### The formation energy and volume per atom of crystals that contain thulium

For 13 crystals that contain thulium, the formation energy and volume per atom were calculated with PBE, using VASP. The results are collected in the table that follows. Mean atomic masses follow from the chemical formulas and are therefore not computed quantities.

```
crystal	structure	formation energy (eV/atom)	volume per atom (Å³)	mean atomic mass (u)
TmCr4C4	P4_2/n	-0.035	10.2	47
Tm2CrFeB4	Pmmn	-0.304	12.6	61
Tm2Al2Co15	R-3m	-0.183	12.7	67
Tm4Ni2C5	Pmm2	-0.407	13.6	78
TmMn4Al8	I4/mmm	-0.347	15.0	47
Tm5V21B4	P6/mmm	0.018	15.2	65
TmMn3Pt8Si4	R3m	-0.521	15.5	125
Tm2Hf2V4Si7	I4/mmm	-0.601	16.2	73
Ho3TmMn8	Cm	0.043	16.6	92
Dy2Tm2Ni4Sn7	I4/mmm	-0.511	20.6	115
Tm5Co2As	Amm2	-0.439	22.1	130
Tm4MgFe	F-43m	-0.045	24.9	126
Pr3Tm2Fe2	C2/c	0.094	26.1	125
```

Within this set, formation energy and mean atomic mass vary without an evident link. The formation energy ranges from -0.601 eV/atom for Tm2Hf2V4Si7 to 0.094 eV/atom for Pr3Tm2Fe2.